**Computed band gaps for a set of crystals that contain indium**

For 8 crystals that contain indium, the band gaps were calculated with TPSS in VASP 6.6.1. The results follow. The geometries come from an earlier relaxation with PBEsol. Mean atomic masses are taken from the formulas, not from the calculations.

```
crystal,band gap (eV),mean atomic mass (u)
GaIn4SbAs4 (I-4m2),0.0,95.0
InCuO2 (R-3m),0.4,52.6
GaInAsP (I2_12_12_1),0.6,72.6
AlGa2In3Sb6 (P3m1),0.0,103.5
In3As2P (C222_1),0.2,87.5
TaInO4 (P2/c),3.8,60.0
NbInO4 (P2/c),3.4,45.3
InWAs3 (R-3c),0.0,104.7
```

Averaged over the 3 crystals that contain oxygen, the band gap is 2.5 eV. The remaining crystals average 0.2 eV. Where the band gap is larger, the mean atomic mass is mostly lower. Compare GaInAsP and InCuO2. The band gap is larger for GaInAsP (0.6 eV) than for InCuO2 (0.4 eV), while the mean atomic mass is higher for GaInAsP (72.6 u) than for InCuO2 (52.6 u). Calculations of this kind do not show whether all of these crystals can be made. Some exist only on paper.